The table lists density, band gap and volume per atom for 7 crystals of space group R3m that contain selenium, calculated with PBEsol in VASP.

| crystal | density (g/cm³) | band gap (eV) | volume per atom (Å³) |
|---|---|---|---|
| LiScSe2 | 3.38 | 1.654 | 25.8 |
| SnPb3Te2Se2 | 7.91 | 0.193 | 30.3 |
| Zn3Cd2Se5 | 5.50 | 0.671 | 24.6 |
| Mg6CdTe4Se3 | 3.94 | 1.178 | 30.3 |
| GeSb2Te3Se | 6.66 | 0.000 | 27.7 |
| Hg5Se2S3 | 7.76 | 0.000 | 26.9 |
| PtPbTeSe | 10.13 | 0.000 | 24.9 |

In most cases, the band gap decreases as the density increases. Against this tendency, SnPb3Te2Se2 has a higher density than GeSb2Te3Se (7.91 g/cm³ against 6.66 g/cm³) and still a larger band gap (0.193 eV against 0.000 eV).

Calculations of this kind do not show whether all of these crystals can be made, and some exist only on paper.